# Minimum direct gap and mean nearest-neighbour distance in crystals of space group P3m1 that contain phosphorus, calculated values

Calculated data: minimum direct gap and mean nearest-neighbour distance of 9 crystals of space group P3m1 that contain phosphorus. Method: r2SCAN+D3(BJ). Program: unnamed code.

| crystal | minimum direct gap (eV) | mean nearest-neighbour distance (Å) |
|---|---|---|
| LiPO2 | 2.56 | 1.80 |
| AlGa2P3 | 2.23 | 2.35 |
| Ga3AsP2 | 1.78 | 2.36 |
| Al3AsP2 | 2.92 | 2.37 |
| AlGa2As2P | 1.64 | 2.40 |
| GaInP2 | 1.10 | 2.40 |
| Ga2InAs2P | 0.57 | 2.43 |
| TiPBr | 1.50 | 2.49 |
| PTeI | 1.00 | 2.78 |

- The minimum direct gap mostly runs against the mean nearest-neighbour distance. A larger mean nearest-neighbour distance tends to mean a smaller minimum direct gap.
- An example that breaks the trend is Al3AsP2, whose mean nearest-neighbour distance of 2.37 Å is larger than the 2.35 Å of AlGa2P3, but whose minimum direct gap of 2.92 eV is larger than the 2.23 eV of AlGa2P3.
- For mean nearest-neighbour distance, the top value is 2.78 Å, for PTeI. The bottom value is 1.80 Å, for LiPO2.
- The mean nearest-neighbour distance is almost equal for Al3AsP2 (2.37 Å) and AlGa2As2P (2.40 Å). The minimum direct gap is not: 2.92 eV against 1.64 eV.